**Values of change in volume per atom and distance to the site's neighbours calculated for tellurium-doped crystals**

The 10 tellurium-doped crystals in the table were treated with PBEsol in the unnamed code, and their change in volume per atom and distance to the site's neighbours are given as calculated.

```
crystal     crystal structure                                                               defect  change in volume (%)  mean distance to neighbours (Å)
Si                    diamond                                           Te-doped, cell of 54 atoms                 0.798                            2.639
GaAs                   Cmc2_1  Te-doped, +1% biaxial strain in the (10-10) plane, cell of 32 atoms                 1.098                            2.692
Ga4CdSb4Se                R3m                                           Te-doped, cell of 30 atoms                 1.142                            2.748
RuP3                      P-1                                           Te-doped, cell of 48 atoms                 1.818                            2.457
GaIn3As4                  R3m                                           Te-doped, cell of 32 atoms                 2.250                            2.808
Ga4SbAsP2                 R3m                                           Te-doped, cell of 32 atoms                 2.609                            2.683
ZnGeAs2                 I-42d                                           Te-doped, cell of 32 atoms                 2.637                            2.666
SiC                      P3m1                                           Te-doped, cell of 40 atoms                 2.656                            2.129
Ga5SbAs4                   Cm                                           Te-doped, cell of 30 atoms                 3.027                            2.705
In5Sb2P3                 Imm2                                           Te-doped, cell of 30 atoms                 3.304                            2.898
```

Across the table, the change in volume per atom varies without evident dependence on the distance to the site's neighbours. No crystal in the table exceeds Te-doped In5Sb2P3 in change in volume per atom, at 3.304 %, and none falls below Te-doped Si, at 0.798 %. Although the distance to the site's neighbours is almost equal for the two crystals (2.639 Å for Te-doped Si, 2.666 Å for Te-doped ZnGeAs2), they differ clearly in change in volume per atom (0.798 % against 2.637 %).